### Minimum direct gap, surface energy and ionisation energy of films that contain silicon

Here we collect 13 films that contain silicon. For each, the minimum direct gap, surface energy and ionisation energy were calculated with PBE, using the unnamed code.

| crystal | crystal structure | film | minimum direct gap (eV) | surface energy (J/m²) | ionisation energy (eV) |
|---|---|---|---|---|---|
| Si2GeC(100) | Pmn2_1 | 8.4 Å | 0.49 | 0.569 | 4.87 |
| SiO2(110) | rutile | 6.0 Å | 4.11 | 0.762 | 8.11 |
| Si3Ge2Sn2C3(11-20) | R3m | 7.3 Å | 0.20 | 0.778 | 4.46 |
| SiGeO4(010) | P2_1/c | 10.9 Å | 2.76 | 0.820 | 8.31 |
| Si2GeSnC2(11-20) | P3m1 | 7.1 Å | 0.15 | 0.844 | 4.35 |
| Si3PbC4(11-20) | P3m1 | 8.1 Å | 0.32 | 0.965 | 4.20 |
| SnSiO4(010) | Cmmm | 9.8 Å | 1.30 | 1.136 | 6.98 |
| MgSiO3(001) | C2/m | 5.6 Å | 2.78 | 1.174 | 6.40 |
| HfSiO4(110) | I4_1/amd | 4.7 Å | 3.94 | 1.184 | 7.82 |
| Lu2Si3N4O3(100) | P-42_1m | 3.8 Å | 2.47 | 1.656 | 5.26 |
| Ga2SiGeO7(010) | Cm | 4.1 Å | 0.59 | 1.716 | 6.13 |
| SiGe2Sn3C6(010) | Cm | 15.3 Å | 0.66 | 1.756 | 4.98 |
| NbSiC2(11-20) | P3m1 | 4.8 Å | 0.37 | 1.890 | 4.66 |

The surface energy does not follow the ionisation energy in any clear way across this table. The highest surface energy in the table belongs to NbSiC2(11-20) (1.890 J/m²). The lowest surface energy belongs to Si2GeC(100) (0.569 J/m²).